# Calculated minimum direct gaps of crystals of space group P-3m1

For this exercise we computed the minimum direct gaps of 6 crystals of space group P-3m1 with LDA (VWN), using FLEUR, and collected the results in the following table. The crystal structures used here had been relaxed beforehand with PBE+D3(BJ). Keep in mind that the mean atomic mass needs no calculation at all: the formula alone determines it.

| crystal | mean atomic mass (u) | minimum direct gap (eV) |
|---|---|---|
| WSeS | 98.29 | 1.695 |
| WMoSe2S2 | 83.64 | 1.374 |
| ZrHf2S6 | 71.17 | 1.312 |
| Ga2SeS | 62.62 | 0.969 |
| Al2SeS | 41.25 | 2.258 |
| In2SeS | 85.17 | 0.332 |

As for the minimum direct gap, the two ends of the range are marked by Al2SeS with 2.258 eV and by In2SeS with 0.332 eV. The minimum direct gap and the mean atomic mass do not appear to be related in any clear way for these crystals. Going down the group in Al2SeS 2.258 eV, Ga2SeS 0.969 eV, In2SeS 0.332 eV, the minimum direct gap decreases from one member to the next.